**Crystals that contain oxygen: bulk modulus, volume per atom and Young's modulus**

Here are bulk modulus, volume per atom and Young's modulus for 18 crystals that contain oxygen. All values come from MACE-MPA-0 calculations run in MACE.

```
crystal     structure  bulk modulus (GPa)  volume per atom (Å³)  Young's modulus (GPa)
ScGaO3             R3                 141                  11.4                    185
Na2TaNbO6         R-3                 134                  12.3                    140
Nb2O5            Pbam                  37                  17.7                     51
BaSrAs4O12       P2/m                 104                  13.6                    134
RbLaGe2O6      P4/mmm                 161                  11.8                    262
ZrO2         I4_1/amd                 153                  15.0                     82
Y2GeSnO7           Cm                  96                  15.4                     93
LiInO          P4/mmm                  72                  13.6                     82
Y3InO           Pm-3m                  71                  22.4                    114
IrRu2MoO8          Pm                 227                  11.3                    196
CaSn2PbO6      P4/mmm                 149                  13.7                    206
TiBiO3            R3m                 107                  13.1                    124
Ba3GeO          Pm-3m                  41                  31.4                     56
ZrGeO4           Pmmm                 193                  11.7                    235
Ba3Zr2TiO9     P4/mmm                 154                  14.7                    226
ScNbO4           P2/c                 156                  12.1                    163
LiAgO             R3m                  63                  12.5                     51
TiIrO4           Pmmm                 213                  11.0                    174
```

Of all crystals in the table, Ba3GeO has the largest volume per atom (31.4 Å³) and TiIrO4 the smallest volume per atom (11.0 Å³). In most cases the crystal with the larger volume per atom has the lower bulk modulus. Not every pair follows it. For ZrO2 the volume per atom is 15.0 Å³ and for LiAgO it is 12.5 Å³, but the bulk modulus of ZrO2 (153 GPa) is higher than that of LiAgO (63 GPa).